**Calculated estimated Vickers hardness, minimum optical phonon frequency, maximum zone-centre phonon frequency without LO shift and Debye temperature for crystals of space group Imm2**

Below are the estimated Vickers hardness, minimum optical phonon frequency, maximum zone-centre phonon frequency without LO shift and Debye temperature of 10 crystals of space group Imm2. Each value was computed with PET-OMAD-S in UPET 0.3.1.

| crystal | estimated Vickers hardness (GPa) | min. optical phonon at Γ (cm⁻¹) | max. phonon at Γ, no LO shift (cm⁻¹) | elastic Debye temperature (K) |
|---|---|---|---|---|
| Si9C | 9.0 | 109 | 719.4 | 621.26 |
| B3SbAsP | 14.4 | 130 | 711.0 | 589.82 |
| Al5AsP4 | 6.2 | 84 | 439.4 | 473.67 |
| GaIn4N5 | 8.6 | 75 | 610.5 | 393.55 |
| Si4GeSn | 5.8 | 70 | 456.6 | 375.98 |
| Si4Ge5Sn | 5.8 | 50 | 392.4 | 346.14 |
| AlGa4As5 | 5.6 | 59 | 349.8 | 318.39 |
| Si3Ge3Sn4 | 4.2 | 39 | 345.6 | 264.75 |
| GaIn4As5 | 4.0 | 43 | 237.4 | 240.63 |
| Al4GaIn2Sb7 | 3.8 | 34 | 317.1 | 239.18 |

Sorted by estimated Vickers hardness, the crystals fall roughly into the same order by maximum zone-centre phonon frequency without LO shift. A higher estimated Vickers hardness usually comes with a higher maximum zone-centre phonon frequency without LO shift. B3SbAsP and Si9C run against this tendency. Although the estimated Vickers hardness of B3SbAsP is higher, 14.4 GPa as against 9.0 GPa, its maximum zone-centre phonon frequency without LO shift (711.0 cm⁻¹) is lower than that of Si9C (719.4 cm⁻¹). No crystal in the table exceeds the maximum zone-centre phonon frequency without LO shift of Si9C, which is 719.4 cm⁻¹, and none falls below that of GaIn4As5, which is 237.4 cm⁻¹.